On the band gap and volume per atom of crystals that contain sodium

The following table gives the band gap and volume per atom of 14 crystals that contain sodium. Every value in it was calculated with PBE in Quantum ESPRESSO.

```
crystal               band gap (eV)  volume per atom (Å³)
CsKNa2Au4 (Pmmm)                0.0                28.809
NaGe2 (CdI2 type)               0.0                24.362
Na4BrCl3 (I4/mmm)               4.7                24.339
Na2BrF (P4/mmm)                 4.4                21.635
NaAgO (I4/mmm)                  1.3                17.776
Na3AgO2 (R-3c)                  1.8                16.551
K2NaScF6 (P4/mmm)               5.0                16.100
Na2LaYO4 (C2/m)                 3.8                15.421
Na2Sr6BiSbO12 (R-3)             2.0                15.410
BaNaSrClO6 (F-43m)              0.8                12.880
NaInH2O2 (C2)                   0.0                12.690
NaLiMg2Pd2H6 (P-3m1)            0.0                11.816
NaRhO2 (Fd-3m)                  1.3                11.165
NaGaSi2O6 (C2/c)                4.2                10.902
```

Knowing the volume per atom of a crystal in this table tells us little about its band gap. The volume per atom hardly separates NaGe2 from Na4BrCl3, at 24.362 Å³ and 24.339 Å³, while the band gap does, at 0.0 eV and 4.7 eV.